For 7 crystals of space group Cmmm that contain sulfur I calculated the lattice parameter b, density and lattice parameter a with CHGNet 0.3.0, running the calculations in the chgnet package. The table lists the results.

```
crystal   b (Å)  density (g/cm³)  a (Å)
Cr2S3O3   8.743            3.057   8.62
NbInS4    9.322            3.935   8.55
NbSO      8.768            4.953   6.79
MgCd3S4  11.051            5.003   7.67
HfSnS4    8.632            5.049   8.53
SnPb3S4  11.942            6.772   8.43
TaSO      8.602            8.225   6.74
```

The lattice parameter a ranges from 6.74 Å for TaSO up to 8.62 Å for Cr2S3O3. As a rule, the lattice parameter a is smaller where the density is higher, though not in every case. HfSnS4 has a higher density than NbSO (5.049 g/cm³ against 4.953 g/cm³), yet its lattice parameter a is larger (8.53 Å against 6.79 Å). Of the crystals in the table, 3 contain oxygen. Their mean lattice parameter a is 7.38 Å, while the others average 8.29 Å.